## Crystals of three elements compared by minimum optical phonon frequency, transverse speed of sound, maximum zone-centre phonon frequency without LO shift and longitudinal speed of sound

Using SevenNet-l3i5 in SevenNet 0.13.0, we obtained the minimum optical phonon frequency, transverse speed of sound, maximum zone-centre phonon frequency without LO shift and longitudinal speed of sound of 8 crystals of three elements. The table shows them.

| crystal | min. optical phonon at Γ (cm⁻¹) | transverse speed of sound (km/s) | max. phonon at Γ, no LO shift (cm⁻¹) | longitudinal speed of sound (km/s) |
|---|---|---|---|---|
| ZrRh3B2 (P6/mmm) | 59.79 | 2.7 | 574.8 | 5.9 |
| ZrTa3Si8 (Amm2) | 83.08 | 2.8 | 384.5 | 5.7 |
| InFe6Si (R-3m) | 79.51 | 2.0 | 384.1 | 5.1 |
| Mg4AsCl5 (P-62m) | 66.00 | 2.3 | 325.4 | 4.9 |
| Li5Br4Cl (I4/mmm) | -44.11 | 2.2 | 335.2 | 3.9 |
| Zn5Te4Se (I-4m2) | 42.00 | 1.9 | 190.8 | 3.7 |
| AgPt2Ir (C2/m) | 59.42 | 1.6 | 199.7 | 3.6 |
| InNi2Bi (Pmn2_1) | 67.25 | 1.5 | 199.0 | 3.6 |

In most cases, a higher transverse speed of sound goes with a higher longitudinal speed of sound. ZrTa3Si8 and ZrRh3B2 go against this trend. The transverse speed of sound of ZrTa3Si8 is higher (2.8 km/s against 2.7 km/s). Yet its longitudinal speed of sound is lower: 5.7 km/s against 5.9 km/s.

In the phonon table, a negative frequency represents an imaginary one. An imaginary frequency implies that the structure is unstable in this form.